This table holds calculated values of mean nearest-neighbour distance and surface energy for 9 films with (100) faces that contain phosphorus. The calculations used PET-OMAD-S and were run in UPET.

```
crystal	crystal structure	film	mean nearest-neighbour distance (Å)	surface energy (J/m²)
In2PBr(100)	Pmn2_1	8.3 Å	2.607	0.10
Ga3Bi2P(100)	Imm2	6.4 Å	2.481	0.43
In3Sb2P(100)	I-4m2	6.8 Å	2.685	0.49
In3As2P(100)	Imm2	4.3 Å	2.543	0.50
In5Sb2P3(100)	I-4m2	6.5 Å	2.602	0.56
Al2AsP(100)	Pmn2_1	3.9 Å	2.334	0.74
Al2In3P5(100)	I-4m2	6.1 Å	2.442	0.85
Al5AsP4(100)	Imm2	5.8 Å	2.350	1.01
AlGa4P5(100)	I-4	8.7 Å	2.363	1.22
```

The mean nearest-neighbour distance spans from 2.334 Å for Al2AsP(100) to 2.685 Å for In3Sb2P(100). The surface energy and the mean nearest-neighbour distance tend to move in opposite directions. Where the surface energy is higher, the mean nearest-neighbour distance is mostly smaller. In5Sb2P3(100) and Ga3Bi2P(100) go against this tendency. In5Sb2P3(100) has the higher surface energy (0.56 J/m² against 0.43 J/m²), yet its mean nearest-neighbour distance, 2.602 Å, is larger than that of Ga3Bi2P(100), 2.481 Å.